### Point defects in crystals that contain silicon: distance to the site's neighbours and density of states near the Fermi level from calculation

Using the unnamed code at the r2SCAN level, the distance to the site's neighbours and density of states near the Fermi level were worked out for 9 point defects in crystals that contain silicon, as the table shows.

```
crystal	crystal structure	defect	mean distance to neighbours (Å)	DOS within 0.4 eV of the Fermi level (states/eV per atom)
CoSi	CsCl type	6.25% Zn	2.4772	0.537
WSiGe	Pmmn	Re-doped, cell of 24 atoms	2.6758	0.165
LiAlSi	P4/nmm	6.25% Cd	2.8760	0.130
TiVSi4	Amm2	Zr-doped, cell of 36 atoms	2.7076	0.434
Si7Sn3	R3m	14.3% As	2.4442	0.131
Ba5Si3	P4/ncc	As-doped, cell of 32 atoms	2.5134	0.474
Si5Ge5Pb2	P3m1	Ga-doped, cell of 36 atoms	2.3486	0.078
Co2PdSi6	P-3m1	Mo-doped, cell of 36 atoms	2.5302	0.258
BaMg2Zn2Si3	P-4m2	Hf-doped, cell of 32 atoms	3.2889	0.222
```

The densities of states near the Fermi level did not follow the distances to the site's neighbours in any evident way. The distance to the site's neighbours ranged from 2.3486 Å for Ga-doped Si5Ge5Pb2 to 3.2889 Å for Hf-doped BaMg2Zn2Si3.